The 7 films that contain oxygen in the following table were each treated with LDA in GPAW, and the table shows the calculated work function and density of states near the Fermi level. Structural relaxation was done beforehand, with PBE.

| crystal | crystal structure | film | work function (eV) | DOS within 0.2 eV of the Fermi level (states/eV per atom) |
|---|---|---|---|---|
| CoPdO2(11-20) | R-3m | 7.2 Å | 5.06 | 0.6 |
| VO2(001) | rutile | 7.1 Å | 5.13 | 0.6 |
| TiIrO4(010) | Cmmm | 9.8 Å | 6.32 | 0.5 |
| Nb2V3O10(001) | – | 7 Å, Nb at the surface | 4.53 | 0.5 |
| Ti2V3O10(001) | – | 7 Å, Ti at the surface | 4.25 | 0.5 |
| V3Mn2O10(001) | – | 7 Å, Mn at the surface | 5.07 | 0.3 |
| Sn3Se2O4(100) | – | 7 Å, Se at the surface | 5.09 | 0.2 |

At the top of the range for work function is TiIrO4(010), with 6.32 eV. At the bottom is Ti2V3O10(001), with 4.25 eV. No clear trend links the work function to the density of states near the Fermi level in these results. For the 4 crystals that contain vanadium, the mean work function comes to 4.75 eV. For all other crystals it is 5.49 eV. A similar work function does not imply a similar density of states near the Fermi level. For CoPdO2(11-20) and V3Mn2O10(001) the work functions are 5.06 eV and 5.07 eV, whereas the densities of states near the Fermi level are 0.6 states/eV per atom and 0.3 states/eV per atom.